This table contains 6 crystals of space group R3c. Their maximum atomic spin moment and minimum direct gap were not taken from experiment but calculated with PBEsol in VASP.

| crystal | max. spin moment of an atom (μB) | minimum direct gap (eV) |
|---|---|---|
| NiSnO3 | 1.39 | 0.231 |
| TiVO3 | 1.65 | 0.492 |
| TiNiO3 | 1.35 | 1.012 |
| ZrNiO3 | 1.37 | 1.226 |
| HfNiO3 | 1.38 | 1.250 |
| ScCrO3 | 2.57 | 1.502 |

In this table, the minimum direct gap does not follow the maximum atomic spin moment in any clear way. At the upper end of the range of minimum direct gap lies ScCrO3 with 1.502 eV. At the lower end lies NiSnO3 with 0.231 eV. The series TiNiO3 1.012 eV, ZrNiO3 1.226 eV, HfNiO3 1.250 eV differs only in one element, taken from successive periods of the same group. The minimum direct gap becomes larger at every step.